**Worked example: density of states near the Fermi level, work function and net spin moment per atom of films that contain nickel**

Here 13 films that contain nickel are compared by their density of states near the Fermi level, work function and net spin moment per atom, each value calculated with PBEsol as implemented in the unnamed code.

| crystal | crystal structure | film | DOS within 0.2 eV of the Fermi level (states/eV per atom) | work function (eV) | net moment per atom (μB) |
|---|---|---|---|---|---|
| FeNi2Pt2(10-11) | R-3m | 4.6 Å | 1.3 | 5.455 | 0.9 |
| Fe3Co5Ni5Ru2(010) | – | 9 Å, Ru at the surface | 1.4 | 5.052 | 1.3 |
| Ni4PdPt2(11-20) | R3m | 6.6 Å | 1.7 | 4.876 | 0.6 |
| Co3Ni2Pt(001) | I4_1/amd | 10.5 Å | 1.3 | 4.834 | 1.2 |
| Ni6Pt(11-20) | R-3m | 3.8 Å | 1.8 | 4.785 | 0.7 |
| Mn2Fe3Co5Ni5(010) | – | 9 Å, Mn at the surface | 1.2 | 4.690 | 1.7 |
| Fe3CoNiPd(010) | Amm2 | 7.3 Å | 1.0 | 4.683 | 1.8 |
| Mn2NiPd(110) | P4/mmm | 6.1 Å | 0.6 | 4.649 | 2.2 |
| AlNi3(311) | Cu3Au type | 5.3 Å | 1.2 | 4.586 | 0.2 |
| CoNiCu(11-20) | P3m1 | 6.2 Å | 1.1 | 4.584 | 0.8 |
| MnGaNi2(100) | I4/mmm | 3.7 Å | 0.6 | 4.391 | 1.1 |
| FeNiB(010) | Ima2 | 7.5 Å | 0.8 | 4.051 | 0.8 |
| MnFe2Ni3B3(010) | – | 8 Å, Mn at the surface | 0.7 | 3.914 | 0.9 |

The 4 crystals that contain platinum have a mean density of states near the Fermi level of 1.5 states/eV per atom. The others average 1.0 states/eV per atom. If the rows are compared pairwise, the one with the higher density of states near the Fermi level usually also has the larger work function. Ni6Pt(11-20) runs against this trend. Its density of states near the Fermi level is higher than that of FeNi2Pt2(10-11) (1.8 states/eV per atom against 1.3 states/eV per atom), yet its work function is smaller (4.785 eV against 5.455 eV). FeNiB(010) and Mn2NiPd(110) do not follow the tendency either. Here FeNiB(010) has the higher density of states near the Fermi level, at 0.8 states/eV per atom against 0.6 states/eV per atom for Mn2NiPd(110), while its work function is smaller, with 4.051 eV against 4.649 eV.